For 10 films that contain silver, the surface energy and work function listed in the table are results of calculations carried out with CP2K at the PBEsol level.

```
crystal	crystal structure	film	surface energy (J/m²)	work function (eV)
Ag6TeO6(11-20)	R-3	5.1 Å	0.5	5.1
AgO(101)	P4_2/mmc	8.3 Å	0.6	5.6
CrAgS2(11-20)	R3m	5.2 Å	0.8	5.1
Ag2PdSn(100)	Pmn2_1	7.0 Å	0.9	4.7
Al5Ag(100)	C2/m	7.1 Å	0.9	4.1
Ag3Au(111)	Cu3Au type	7.0 Å	1.1	4.9
Al6CoCu2Ag(11-20)	P3m1	4.1 Å	1.4	4.5
LuYAgOs(110)	F-43m	7.2 Å	1.5	3.7
Cu3AgPt2(010)	Amm2	3.7 Å	1.8	4.8
HfTiAg(100)	I4mm	7.7 Å	2.1	3.5
```

At one end of the range of surface energies stands HfTiAg(100) with 2.1 J/m², at the other Ag6TeO6(11-20) with 0.5 J/m². Taken together, the entries show the work function falling as the surface energy grows in most cases, so that a higher surface energy mostly goes with a smaller work function. One pair that goes against it is Cu3AgPt2(010) and Al5Ag(100). Although Cu3AgPt2(010) has the higher surface energy, 1.8 J/m² compared with 0.9 J/m², its work function of 4.8 eV is larger than the 4.1 eV of Al5Ag(100).